The table lists electron affinity, surface energy and band gap for 9 films with (10-10) faces that contain tellurium, calculated with PBE in VASP 6.6.1.

```
crystal	crystal structure	film	electron affinity (eV)	surface energy (J/m²)	band gap (eV)
Pb3Te2Se(10-10)	P-3m1	11.8 Å	4.1	0.33	0.49
Pb3Te2S(10-10)	P-3m1	15.6 Å	4.0	0.29	0.56
BeTe(10-10)	wurtzite	13.8 Å	3.2	0.37	2.01
HgTe(10-10)	P3_221	17.8 Å	4.2	0.16	0.79
SnPb2Te2Se(10-10)	P-3m1	7.8 Å	4.0	0.28	0.69
Mg6Te2SeS3(10-10)	P31m	6.4 Å	3.2	0.36	2.64
MgTe(10-10)	P6_3mc	8.0 Å	3.7	0.33	1.99
CdTe(10-10)	wurtzite	16.2 Å	4.2	0.18	1.06
PtTe2(10-10)	CdI2 type	3.5 Å	4.4	0.25	0.41
```

The band gap ranges from 0.41 eV for PtTe2(10-10) to 2.64 eV for Mg6Te2SeS3(10-10). A larger electron affinity tends to go with a smaller band gap, with some exceptions. CdTe(10-10) is an exception: its electron affinity is larger than that of Pb3Te2S(10-10) (4.2 eV against 4.0 eV), yet its band gap is larger (1.06 eV against 0.56 eV). The mean band gap is 0.58 eV among the 3 crystals that contain lead and 1.48 eV among the others.